# Calculated defect formation energy and density of states near the Fermi level of point defects in crystals that contain aluminium

For 8 point defects in crystals that contain aluminium, the defect formation energy and density of states near the Fermi level were calculated with LDA in CP2K. The results follow.

| crystal | crystal structure | defect | defect formation energy (eV) | DOS within 0.4 eV of the Fermi level (states/eV per atom) |
|---|---|---|---|---|
| Al2InPN2 | P3m1 | P-on-N antisite (next to 1 Al), cell of 24 atoms | 2.18 | 0.066 |
| Al3Ga3PN5 | P3m1 | N vacancy (site 5 of 5), cell of 35 atoms | 3.86 | 0.161 |
| NaAlSi | P4/nmm | Al-on-Na antisite, cell of 24 atoms | 1.34 | 0.204 |
| ScAl3 | Cu3Au type | Sc vacancy, cell of 31 atoms | 2.68 | 0.335 |
| Al | fcc | O interstitial, cell of 28 atoms | -3.98 | 0.365 |
| Al3Ga2 | Immm | H interstitial, cell of 36 atoms | 0.31 | 0.370 |
| MgAl2 | P-3m1 | Mg vacancy, cell of 26 atoms | 0.82 | 0.372 |
| AlCo2Pb2 | P-3m1 | Co vacancy, cell of 29 atoms | -0.18 | 0.851 |

The density of states near the Fermi level ranges from 0.066 states/eV per atom for the P-on-N antisite in Al2InPN2 to 0.851 states/eV per atom for the Co vacancy in AlCo2Pb2. Where the defect formation energy is higher, the density of states near the Fermi level is mostly lower. The Mg vacancy in MgAl2 and the O interstitial in Al depart from this. The Mg vacancy in MgAl2 has the higher defect formation energy (0.82 eV against -3.98 eV), yet its density of states near the Fermi level is higher (0.372 states/eV per atom against 0.365 states/eV per atom). Defect energies are given for neutral defects, with atoms exchanged with the pure elements.